The values of band gaps in this table are calculated, not measured. They come from PBEsol runs in GPAW for 6 crystals of space group P4/mmm that contain bromine. The mean atomic mass is given for reference. It follows from the formula alone.

| crystal | mean atomic mass (u) | band gap (eV) |
|---|---|---|
| Cs2CuBiBr6 | 102 | 0.000 |
| NaLiBr2 | 47 | 4.338 |
| Na2IBr | 63 | 3.716 |
| CsAgPb2Br6 | 113 | 0.802 |
| Cs2AgBiBr6 | 106 | 0.000 |
| Cs2AuBiBr6 | 115 | 0.000 |

Where the band gap is larger, the mean atomic mass is mostly lower. CsAgPb2Br6 and Cs2CuBiBr6 do not fit the tendency. The band gap is 0.802 eV for CsAgPb2Br6 and 0.000 eV for Cs2CuBiBr6. The mean atomic mass is 113 u for CsAgPb2Br6 and 102 u for Cs2CuBiBr6, so the mean atomic mass of CsAgPb2Br6 is higher. Averaged over the 3 crystals that contain bismuth, the band gap is 0.000 eV. Averaged over all others, it is 2.952 eV.

The calculations say nothing about whether these crystals can be made. Some have only been computed.